The following table gives calculated values for the volume per atom and formation energy of 13 crystals of four elements. The calculations were carried out in SIESTA with AM05. The column of mean atomic masses requires no calculation of this kind, since it is determined by the formula alone.

| crystal | structure | volume per atom (Å³) | mean atomic mass (u) | formation energy (eV/atom) |
|---|---|---|---|---|
| SrTl2PbI6 | C2/m | 41.20 | 146 | −1.252 |
| CsTl3Pb4Br12 | Pm | 36.87 | 127 | −1.119 |
| NaCaLaBr6 | P312 | 33.03 | 76 | −2.139 |
| Y2ZrHf2Ti3 | Fmm2 | 21.97 | 96 | 0.168 |
| NbSn2BiO6 | Amm2 | 17.02 | 64 | −1.632 |
| NaLiBi2O6 | R32 | 13.39 | 54 | −1.022 |
| TiNb5W2C4 | Pm | 13.18 | 77 | −0.502 |
| TaNbCS | Imm2 | 13.15 | 79 | −0.749 |
| Al6Ni3Rh2Ru | Pmm2 | 12.51 | 54 | −0.810 |
| BaSrTi2O6 | Cm | 12.37 | 42 | −3.296 |
| NaLiTi4O8 | F-43m | 11.05 | 25 | −2.958 |
| Mg2TaAlO6 | Fm-3m | 10.94 | 35 | −2.514 |
| HfSi2GeO8 | Cmm2 | 9.47 | 36 | −2.478 |

- The volume per atom ranges from 9.47 Å³ for HfSi2GeO8 to 41.20 Å³ for SrTl2PbI6.
- The table suggests a connection between mean atomic mass and volume per atom. Crystals with a higher mean atomic mass usually show a larger volume per atom as well.
- The trend does not hold for TaNbCS and NbSn2BiO6. Although the mean atomic mass of TaNbCS is higher (79 u compared with 64 u), its volume per atom of 13.15 Å³ is smaller than the 17.02 Å³ of NbSn2BiO6.
- If we separate the 6 crystals that contain oxygen from the rest, we find an average volume per atom of 12.37 Å³ for this group and 24.56 Å³ for the remaining crystals.
- The crystals NaCaLaBr6 and TiNb5W2C4 agree closely in mean atomic mass (76 u against 77 u) but differ markedly in volume per atom (33.03 Å³ against 13.18 Å³).